## Computed values of density and mean nearest-neighbour distance for crystals of space group R3m

The 11 crystals of space group R3m in the table below are compared by their density and mean nearest-neighbour distance, which were computed with VASP 6.6.1 at the PBEsol level. It should be said that the mean atomic mass does not come from the calculations but simply from the formula of each crystal.

```
crystal      mean atomic mass (u)  density (g/cm³)  mean nearest-neighbour distance (Å)
In5BiSb4                    127.0              6.0                               2.8317
HgSnTeS                     119.7              6.0                               2.7212
In5Sb4As                    113.6              5.7                               2.7647
Mg2Cd2HgTe5                 111.2              5.4                               2.8009
ZnHg4S5                     102.8              7.1                               2.4731
Al2In5Sb2N5                  67.3              6.2                               2.1399
Zn3CdTeS3                    66.5              4.9                               2.3878
Ge4SnTeS4                    66.5              5.1                               2.6597
KSe3Cl                       62.3              3.4                               2.6310
MgCuSe2                      61.4              4.5                               2.4195
Al2In3AsP4                   59.7              4.2                               2.4421
```

The density and the mean atomic mass appear to be linked, since a higher density generally comes with a higher mean atomic mass in this set. When Al2In5Sb2N5 and In5Sb4As are compared, the tendency is reversed: Al2In5Sb2N5 has the higher density, 6.2 g/cm³ against 5.7 g/cm³, yet its mean atomic mass is lower, 67.3 u against 113.6 u.

Density is the mean atomic mass divided by the volume per atom, so heavier atoms can be offset by a larger volume. This is what happens for In5Sb4As: its volume per atom is 33.4 Å³, compared with 18.1 Å³ for Al2In5Sb2N5, which makes it the less dense of the two even though its atoms are heavier. The two ends of the range of density are ZnHg4S5, with the highest density of 7.1 g/cm³, and KSe3Cl, with the lowest density of 3.4 g/cm³. Taking only the 3 crystals that contain mercury, the mean density is 6.2 g/cm³, while for the remaining crystals it is 5.0 g/cm³.